**Table of densities of states near the Fermi level for crystals that contain platinum**

Calculations with LDA (VWN), carried out in FLEUR MaX-R8.1, yielded the densities of states near the Fermi level of the 14 crystals that contain platinum shown in the table. The geometries were taken from an earlier relaxation with PBE. The mean atomic mass is not a result of the calculations but follows from the chemical formula.

| crystal | mean atomic mass (u) | DOS within 0.2 eV of the Fermi level (states/eV per atom) |
|---|---|---|
| Ta2CuPt (P4/mmm) | 155.1 | 0.925 |
| PtSi (Pnma) | 111.6 | 0.245 |
| Ag2Pt (I4/mmm) | 136.9 | 0.438 |
| Ni5Pt (P2/m) | 81.4 | 1.773 |
| Al2NiPt (Pmmm) | 76.9 | 0.375 |
| Zr2CuPt (P4/mmm) | 110.3 | 0.977 |
| AlCuPt (Imm2) | 95.2 | 0.297 |
| FeNiPtRe (Pmmm) | 124.0 | 1.423 |
| PdPt5 (P-6m2) | 180.3 | 1.929 |
| Pt2Ru3 (P-3m1) | 138.7 | 1.403 |
| Pt2SiGe (P2_1/m) | 122.7 | 0.263 |
| CoNiPdPt (Pmmm) | 104.8 | 1.524 |
| Ti2CuPt (P4/mmm) | 88.6 | 1.277 |
| Cu3Pt7 (C2) | 155.6 | 1.201 |

In the present data, the density of states near the Fermi level and the mean atomic mass are not related in any evident way.